Computed band gap, mean nearest-neighbour distance and density for crystals of 5 elements

Listed below are the band gap, mean nearest-neighbour distance and density of 12 crystals of 5 elements, as calculated in CP2K with rev-vdW-DF2. The mean atomic mass requires no calculation. It is obtained from the formula of each crystal.

```
crystal,structure,band gap (eV),mean nearest-neighbour distance (Å),density (g/cm³),mean atomic mass (u)
CsRbScTlCl6,F-43m,3.3,2.82,3.4,68
Sc6Al3GaIn2N12,P-1,1.4,2.17,5.2,34
CsRbTlSbCl6,F-43m,1.3,2.97,3.5,76
LiZnPTeSe3,P1,0.9,2.37,4.2,67
WMo3Te4Se3S,Pm,0.8,2.58,7.3,104
ScGeSnSbSe5,P3m1,0.5,2.81,5.4,84
AlGa2InAs2P2,Pm,0.4,2.45,4.3,62
AlGaIn2As2P2,Fmm2,0.4,2.48,4.5,67
ZrHfTiTe2Se4,Cm,0.0,2.67,6.2,99
Hf2TaNbWC5,Cm,0.0,2.22,12.8,87
Ta2Nb3WC3N3,P31m,0.0,2.18,11.7,75
Nb2WMoSe4S4,Pm,0.0,2.47,6.3,76
```

Averaged over the 3 crystals that contain scandium, the band gap is 1.7 eV. For the others, the mean is 0.4 eV. A tendency can be observed for the density to be lower in crystals whose band gap is larger, though not without exceptions. The tendency does not hold for WMo3Te4Se3S and AlGa2InAs2P2. The band gap is 0.8 eV for WMo3Te4Se3S and 0.4 eV for AlGa2InAs2P2, but the density of WMo3Te4Se3S, 7.3 g/cm³, is higher than the 4.3 g/cm³ of AlGa2InAs2P2.